We calculated the band gap and lattice parameter b of 11 crystals of space group Ama2 with PBE, using CP2K 2026.2, and the results are collected in the table.

| crystal | band gap (eV) | b (Å) |
|---|---|---|
| Ba2SnS4 | 2.371 | 11.072 |
| Sr2SnS4 | 2.368 | 10.591 |
| Ca2SnS4 | 2.334 | 10.263 |
| SnPb2S4 | 1.664 | 10.504 |
| In2CdTe2Se2 | 0.158 | 9.004 |
| GaInCu2Se4 | 0.000 | 8.175 |
| TaW3 | 0.000 | 7.237 |
| TaNb2Sb | 0.000 | 7.509 |
| Ta2NbSb | 0.000 | 7.494 |
| WMo | 0.000 | 7.171 |
| NbVN2 | 0.000 | 10.059 |

If we compare the band gap with the lattice parameter b, we find that the two rise together for the most part. Ca2SnS4 does not fit this tendency: its band gap is larger than that of SnPb2S4 (2.334 eV against 1.664 eV), yet its lattice parameter b is smaller (10.263 Å against 10.504 Å). No crystal in the table exceeds Ba2SnS4 in lattice parameter b, which reaches 11.072 Å there, and none falls below WMo, at 7.171 Å.

Calculations with PBE generally underestimate band gaps relative to measured ones.